**Films that contain scandium: band gap, electron affinity, surface energy and ionisation energy**

The table below lists the band gap, electron affinity, surface energy and ionisation energy of 18 films that contain scandium, all calculated with PBEsol in Quantum ESPRESSO.

\begin{tabular}{lrrrrrr}
\hline
crystal & crystal structure & film & band gap (eV) & electron affinity (eV) & surface energy (J/m²) & ionisation energy (eV) \\
\hline
CsScF4(100) & I-4m2 & 8.1 Å & 6.4 & 1.69 & -0.1 & 8.05 \\
Sc2Si2O7(110) & C2/m & 5.1 Å & 3.7 & 3.27 & 1.1 & 7.00 \\
YScO3(11-20) & R3c & 11.1 Å & 3.7 & 2.21 & 1.3 & 5.93 \\
NaScO2(11-20) & R-3m & 9.4 Å & 3.1 & 1.46 & 1.5 & 4.58 \\
ScInO3(001) & C2/m & 6.6 Å & 2.7 & 3.82 & 0.8 & 6.53 \\
ScAl3N4(11-20) & P3m1 & 8.0 Å & 2.5 & 2.49 & 1.8 & 5.02 \\
CuScO2(11-20) & P6\_3/mmc & 6.4 Å & 2.3 & 2.11 & 1.0 & 4.39 \\
ScAuO2(10-10) & P6\_3/mmc & 13.9 Å & 1.9 & 3.28 & 0.8 & 5.15 \\
ScAlInN3(010) & Imm2 & 8.9 Å & 1.6 & 2.79 & 1.0 & 4.41 \\
Sc2SeSO(11-20) & P6\_3mc & 5.3 Å & 1.5 & 3.60 & 0.9 & 5.11 \\
YScInN3(010) & Imm2 & 4.7 Å & 1.5 & 2.43 & 1.0 & 3.89 \\
ScAlN2(001) & I4\_1/amd & 8.3 Å & 1.3 & 2.60 & 1.6 & 3.85 \\
Sc2AlIn2N5(010) & Imm2 & 4.5 Å & 1.0 & 3.26 & 1.0 & 4.26 \\
YSc2InN4(010) & C2/m & 8.2 Å & 0.7 & 2.85 & 2.4 & 3.55 \\
ScZn2Te3H(11-20) & P-6m2 & 5.8 Å & 0.6 & 4.50 & 0.4 & 5.15 \\
Y2ScAlN4(11-20) & R3m & 8.1 Å & 0.5 & 2.56 & 2.2 & 3.08 \\
YSc4N5(100) & C2/m & 13.9 Å & 0.3 & 3.60 & 3.1 & 3.85 \\
ScBS3(100) & I-4m2 & 6.8 Å & 0.2 & 5.95 & 0.5 & 6.15 \\
\hline
\end{tabular}

The ionisation energy and the surface energy mostly move in opposite directions here. Not every pair fits. Sc2Si2O7(110) has an ionisation energy of 7.00 eV and Sc2SeSO(11-20) one of 5.11 eV, so the ionisation energy of Sc2Si2O7(110) is higher, but the surface energy of Sc2Si2O7(110) is higher: 1.1 J/m², compared with 0.9 J/m² for Sc2SeSO(11-20). We find a further case in ScAl3N4(11-20) and YScInN3(010). With 5.02 eV, the ionisation energy of ScAl3N4(11-20) is higher than the 3.89 eV of YScInN3(010), yet the surface energy of ScAl3N4(11-20), 1.8 J/m², is higher than that of YScInN3(010), 1.0 J/m².